## Point defects in crystals that contain titanium: gap between filled and empty levels and substitution energy

Below are the gap between filled and empty levels and substitution energy of 16 point defects in crystals that contain titanium. We calculated them with r2SCAN, using the unnamed plane-wave code.

\begin{tabular}{lrrrr}
\hline
crystal & crystal structure & defect & gap between filled and empty levels (eV) & substitution energy (eV) \\
\hline
TiZnO3 & R3c & Cd-doped, cell of 40 atoms & 3.27 & 0.89 \\
Ba2ZrTiO6 & Fm-3m & Hf-doped, cell of 40 atoms & 2.83 & -0.23 \\
TiAl2O5 & Cmcm & Se-doped, cell of 48 atoms & 2.40 & 5.87 \\
TiO2 & I4\_1/amd & Pd-doped, cell of 30 atoms & 1.96 & 9.63 \\
HfTi3O8 & Cm & N-doped, cell of 36 atoms & 1.13 & 5.50 \\
Zr2HfTiO8 & C222 & Y-doped, cell of 36 atoms & 0.68 & 2.76 \\
SrTiO3 & cubic perovskite & C-doped, cell of 40 atoms & 0.52 & 8.71 \\
MgTiNi2Sb2 & I-42d & Co-doped, cell of 24 atoms & 0.00 & 0.69 \\
BaTiO3 & Amm2 & Ag-doped, cell of 40 atoms & 0.00 & 11.37 \\
Sr2Ti3O8 & C2/m & Ta-doped, cell of 26 atoms & 0.00 & 1.12 \\
Ti2AlPt2P & R3m & Ir-doped, cell of 24 atoms & 0.00 & 0.32 \\
SrCaTi2O6 & I-42m & Na-doped, cell of 40 atoms & 0.00 & 4.84 \\
PbTiO3 & P4mm & Sb-doped, cell of 40 atoms & 0.00 & 1.51 \\
TiFe4Si3 & P4/mmm & As-doped, cell of 32 atoms & 0.00 & 2.33 \\
Ba2TiSnO6 & Fm-3m & Nb-doped, cell of 40 atoms & 0.00 & 2.15 \\
La2Ti2O7 & Cmc2\_1 & Nb-doped, cell of 44 atoms & 0.00 & 1.94 \\
\hline
\end{tabular}

The substitution energy ranges from -0.23 eV for Hf-doped Ba2ZrTiO6 to 11.37 eV for Ag-doped BaTiO3. Knowing the substitution energy of a crystal here does not help to guess its gap between filled and empty levels. For the 13 crystals that contain oxygen, the substitution energy averages 4.31 eV. For all the others it averages 1.11 eV.